Table of density of states near the Fermi level and work function for films with (001) faces

All 15 films with (001) faces in the table were calculated in SIESTA 5.4.2 with PBE, and the density of states near the Fermi level and work function given are the resulting values. For the structures, we used geometries relaxed with PBEsol.

| crystal | crystal structure | film | DOS within 0.2 eV of the Fermi level (states/eV per atom) | work function (eV) |
|---|---|---|---|---|
| Ag(001) | fcc | 4.1 Å | 0.3 | 4.34 |
| NbC(001) | rock salt | 11.1 Å | 0.4 | 3.49 |
| Hf3C2N(001) | Immm | 14.6 Å | 0.4 | 3.43 |
| BeAu(001) | P2_13 | 4.7 Å | 0.4 | 4.87 |
| AlAs(001) | rock salt | 15.8 Å | 0.4 | 4.61 |
| NiSi(001) | Pnma | 8.3 Å | 0.4 | 4.25 |
| ScSe(001) | rock salt | 5.4 Å | 0.5 | 3.17 |
| Mg3Ru2(001) | P4_132 | 5.2 Å | 0.6 | 3.39 |
| Ni2SiGe(001) | P2_1/m | 5.7 Å | 0.6 | 4.15 |
| WSiGe(001) | C2/m | 6.0 Å | 0.6 | 4.66 |
| TiSi(001) | Pnma | 9.9 Å | 0.8 | 3.82 |
| Al4Co3(001) | C2/m | 9.0 Å | 1.0 | 3.96 |
| Cu2Pd3(001) | – | 10 Å, Cu at the surface | 1.1 | 4.14 |
| Fe(001) | bcc | 12.5 Å | 1.1 | 3.41 |
| Pt(001) | fcc | 17.6 Å | 1.9 | 5.48 |

The work function ranges from 3.17 eV for ScSe(001) up to 5.48 eV for Pt(001). Set against each other, the density of states near the Fermi level and the work function of these crystals show no clear connection.